# Data on crystals that contain cadmium: Poisson's ratio, Debye temperature and band gap

The Poisson's ratio, Debye temperature and band gap of the 8 crystals that contain cadmium in the following table are calculated values, obtained with PBEsol as implemented in VASP.

```
crystal   structure  Poisson's ratio  elastic Debye temperature (K)  band gap (eV)
CdSnAs2       P-4m2            0.326                            215            0.0
Mg4CdO5        Immm            0.242                            690            2.3
BaCd2P2       P-3m1            0.251                            281            0.8
ZnCdF4         Cmmm            0.378                            319            2.8
ZnCd3Se8        R-3            0.341                            220            0.5
CdS       NiAs type            0.407                            206            0.6
CdSnP2        P-4m2            0.304                            279            0.0
LaCdHg2     Heusler            0.365                            157            0.0
```

The Debye temperature and the band gap tend to rise together: where the Debye temperature is higher, the band gap is mostly larger too. The tendency does not hold for every pair. CdSnP2 has the higher Debye temperature (279 K against 206 K for CdS), yet its band gap of 0.0 eV is smaller than that of CdS, at 0.6 eV. Band gaps calculated with PBEsol are usually smaller than measured ones.